The table lists the mean nearest-neighbour distance, minimum optical phonon frequency and maximum zone-centre phonon frequency without LO shift of 14 crystals of space group R-3m that contain nitrogen, calculated with MACE-MPA-0+D3(BJ) in MACE. Unlike the other columns, the mean atomic mass comes from the formula alone.

```
crystal,mean nearest-neighbour distance (Å),min. optical phonon at Γ (cm⁻¹),mean atomic mass (u),"max. phonon at Γ, no LO shift (cm⁻¹)"
HfIN,2.44,58.68,106.47,561.8
HfNCl,2.32,101.04,75.98,610.0
Hf5SiN8,2.02,51.06,73.76,746.2
LiTaN2,1.92,-190.27,53.98,724.8
Sc3In2N5,2.26,78.96,43.45,570.1
Li7Au2N3,2.02,-212.87,40.38,771.8
Y3Sc4N7,2.31,84.52,38.90,626.3
Si5PbN8,1.86,133.84,32.83,854.2
HfSi5N8,1.84,120.93,30.78,952.2
YScAl2N4,2.15,116.99,30.48,688.6
Li7Ag2N3,2.03,-196.52,25.53,743.8
Li7Cu2N3,1.96,-201.08,18.14,875.2
NaN3,1.53,147.01,16.25,2214.1
SiC5N8,1.45,-844.75,14.30,1288.9
```

As a tendency, a larger mean nearest-neighbour distance goes with a lower maximum zone-centre phonon frequency without LO shift. Li7Au2N3 and LiTaN2 run against this: Li7Au2N3 has the larger mean nearest-neighbour distance (2.02 Å against 1.92 Å), yet its maximum zone-centre phonon frequency without LO shift is higher, 771.8 cm⁻¹ against 724.8 cm⁻¹.

The mean nearest-neighbour distance of HfIN is the largest in the table, at 2.44 Å, and that of SiC5N8 the smallest, at 1.45 Å. Down one group of the periodic table, the mean nearest-neighbour distance follows no single direction: Li7Cu2N3 1.96 Å, Li7Ag2N3 2.03 Å, Li7Au2N3 2.02 Å. In the table of phonon frequencies, a negative value stands for an imaginary frequency. Any such value means the structure is unstable as given.